### Outward shift of the neighbours and defect formation energy across tin vacancies

For 9 tin vacancies we have calculated the outward shift of the neighbours and defect formation energy with PET-OMAD-S, using UPET 0.3.1, and the results are collected in the following table.

```
crystal     crystal structure                                                                             defect  mean outward shift of neighbours (Å)  defect formation energy (eV)
Si5Sn3                   P3m1                               Sn vacancy (next to 1 Si and 3 Sn), cell of 31 atoms                                -0.508                           0.1
SnPbTeSe                  R3m                                                       Sn vacancy, cell of 27 atoms                                 0.036                           0.9
Sn4As3                   R-3m                                         Sn vacancy (3-fold site), cell of 27 atoms                                 0.021                           1.1
Li4Cd2SnPb               R-3m                                                       Sn vacancy, cell of 31 atoms                                -0.038                           1.1
Li3Ag3Sn2                Pmm2  Sn vacancy (site 1 of 2), −1% biaxial strain in the (001) plane, cell of 31 atoms                                -0.022                           1.5
SiSn7                    P3m1                                         Sn vacancy (site 6 of 7), cell of 31 atoms                                -0.545                           1.6
SiSn                     Imm2                                         Sn vacancy (site 3 of 3), cell of 29 atoms                                -0.539                           1.7
Si3Sn                      R3                                         Sn vacancy (site 3 of 3), cell of 23 atoms                                -0.535                           2.9
SnGeSiC                  P3m1                                                       Sn vacancy, cell of 35 atoms                                 0.329                           4.1
```

In this table, the defect formation energy and the outward shift of the neighbours show no clear relation to each other. For the 5 crystals that contain silicon, the mean outward shift of the neighbours is -0.360 Å, and for all the others it is -0.001 Å.